## Point defects in crystals that contain germanium and their maximum shift of a host atom and outward shift of the neighbours

We calculated the maximum shift of a host atom and outward shift of the neighbours of 13 point defects in crystals that contain germanium at the SevenNet-0 level with SevenNet. The values are listed in the table below.

| crystal | crystal structure | defect | max. shift of a host atom (Å) | mean outward shift of neighbours (Å) |
|---|---|---|---|---|
| Ge7Sn | Amm2 | Ge vacancy (site 3 of 5), cell of 31 atoms | 2.1 | -0.61 |
| TiGeO4 | Cmmm | O vacancy (next to 1 Ge and 2 Ti), cell of 23 atoms | 0.7 | -0.15 |
| SiGeSnO6 | P1 | O vacancy (site 1 of 6), cell of 26 atoms | 0.6 | -0.11 |
| Si7Ge5 | Cm | Ge vacancy (site 2 of 5), cell of 23 atoms | 0.3 | -0.22 |
| Si7Ge | P-43m | Ge vacancy, cell of 31 atoms | 0.2 | -0.24 |
| Ti2GeC | P6_3/mmc | Ti vacancy, cell of 31 atoms | 0.2 | 0.09 |
| Si3Ge2SnN8 | Pm | Si-on-Ge antisite (site 1 of 2), cell of 42 atoms | 0.2 | -0.10 |
| ZrSi4GeN8 | C2/m | Zr-on-Ge antisite, cell of 56 atoms | 0.1 | 0.13 |
| Si5GeN8 | I-4 | Ge-on-Si antisite (site 1 of 2), cell of 28 atoms | 0.1 | 0.09 |
| Si3Ge2Sn2C3 | P3m1 | Si-on-Ge antisite (3-fold site), cell of 30 atoms | 0.1 | -0.03 |
| Si3Ge | R3m | Ge-on-Si antisite (next to 4 Si), cell of 64 atoms | 0.0 | 0.05 |
| SiGe5 | P3m1 | Si-on-Ge antisite (site 2 of 5), cell of 24 atoms | 0.0 | -0.04 |
| W2Si3Ge | P2/m | Ge-on-Si antisite (next to 1 Ge, 4 Si and 5 W), cell of 24 atoms | 0.0 | 0.03 |

The values of outward shift of the neighbours span the interval between -0.61 Å, for the Ge vacancy in Ge7Sn, and 0.13 Å, for the Zr-on-Ge antisite in ZrSi4GeN8. In most cases, a crystal whose outward shift of the neighbours is larger has a maximum shift of a host atom that is smaller. A comparison of the Ti vacancy in Ti2GeC and the Si-on-Ge antisite in SiGe5 runs against this tendency. The Ti vacancy in Ti2GeC has the larger outward shift of the neighbours of the two (0.09 Å against -0.04 Å), while its maximum shift of a host atom (0.2 Å) is larger than that of the Si-on-Ge antisite in SiGe5 (0.0 Å). The same departure from the trend is seen for the O vacancy in SiGeSnO6 and the Ge vacancy in Si7Ge: the outward shift of the neighbours is larger for the O vacancy in SiGeSnO6 (-0.11 Å) than for the Ge vacancy in Si7Ge (-0.24 Å), but the maximum shift of a host atom of the O vacancy in SiGeSnO6 (0.6 Å) is larger than that of the Ge vacancy in Si7Ge (0.2 Å).